### Computed ionisation energy, surface energy, electron affinity and band gap, films that contain aluminium

Here we list 9 films that contain aluminium together with their ionisation energy, surface energy, electron affinity and band gap. The values are results of PBEsol calculations that we run in VASP 6.6.1.

| crystal | crystal structure | film | ionisation energy (eV) | surface energy (J/m²) | electron affinity (eV) | band gap (eV) |
|---|---|---|---|---|---|---|
| Al2PN(11-20) | R3m | 10.3 Å | 4.9 | 0.421 | 4.15 | 0.7 |
| AlGaSbP(11-20) | R3m | 8.3 Å | 5.0 | 0.547 | 4.18 | 0.9 |
| AlInAsP(11-20) | R3m | 12.2 Å | 5.2 | 0.622 | 4.17 | 1.0 |
| Al2InSb3(010) | Imm2 | 13.3 Å | 4.7 | 0.622 | 4.20 | 0.5 |
| Al2Ga3As5(010) | Cm | 8.1 Å | 5.1 | 0.726 | 4.17 | 1.0 |
| Al3As2P(010) | Cc | 11.9 Å | 5.4 | 0.896 | 4.50 | 0.9 |
| Sc2AlGaN4(110) | P4/mmm | 10.8 Å | 3.8 | 1.064 | 3.38 | 0.4 |
| InAlN2(100) | Pna2_1 | 14.3 Å | 5.4 | 1.781 | 4.35 | 1.0 |
| NbAlO4(010) | Pnc2 | 9.2 Å | 7.3 | 1.895 | 4.48 | 2.8 |

Most crystals that have a higher ionisation energy also show a larger band gap. The tendency does not hold for Al3As2P(010) and Al2Ga3As5(010). With 5.4 eV against 5.1 eV, Al3As2P(010) has the higher ionisation energy, yet its band gap (0.9 eV) is smaller than that of Al2Ga3As5(010) (1.0 eV). For band gap, the values run between 0.4 eV for Sc2AlGaN4(110) and 2.8 eV for NbAlO4(010).